# Computed band gap and maximum atomic spin moment for films that contain oxygen

This section records the band gap and maximum atomic spin moment calculated for 11 films that contain oxygen. All values came from HSE06 calculations carried out in the unnamed plane-wave code. Before these calculations, the structures had been relaxed using r2SCAN.

| crystal | crystal structure | film | band gap (eV) | max. spin moment of an atom (μB) |
|---|---|---|---|---|
| Nb2Cu3O8(010) | P-1 | 14.4 Å | 0.5 | 0.8 |
| NbNiO4(001) | P2/c | 9.9 Å | 1.9 | 0.9 |
| VO2(100) | Pnma | 18.5 Å | 0.0 | 0.9 |
| TiRuO4(010) | Cmmm | 9.9 Å | 0.0 | 1.2 |
| Ba3IrO6(010) | C2/m | 12.0 Å | 1.7 | 1.5 |
| NbVO4(110) | I4_1md | 9.4 Å | 2.3 | 1.5 |
| Mg4NiO5(100) | C2/m | 12.8 Å | 0.5 | 1.7 |
| CrIn2TeO8(010) | Cmmm | 3.4 Å | 1.7 | 1.9 |
| TaCrO4(110) | I4_1md | 7.0 Å | 3.6 | 2.4 |
| CrAg2O2(10-10) | P-3m1 | 5.0 Å | 0.0 | 2.5 |
| Ba2FeBiO6(110) | Fm-3m | 8.7 Å | 1.8 | 4.1 |

The maximum atomic spin moment ranged from 0.8 μB for Nb2Cu3O8(010) to 4.1 μB for Ba2FeBiO6(110). Across these crystals, the maximum atomic spin moment varied without any evident pattern with respect to the band gap. For the 3 crystals in the table that contain niobium, the maximum atomic spin moment averaged 1.1 μB. The remaining crystals averaged 2.0 μB.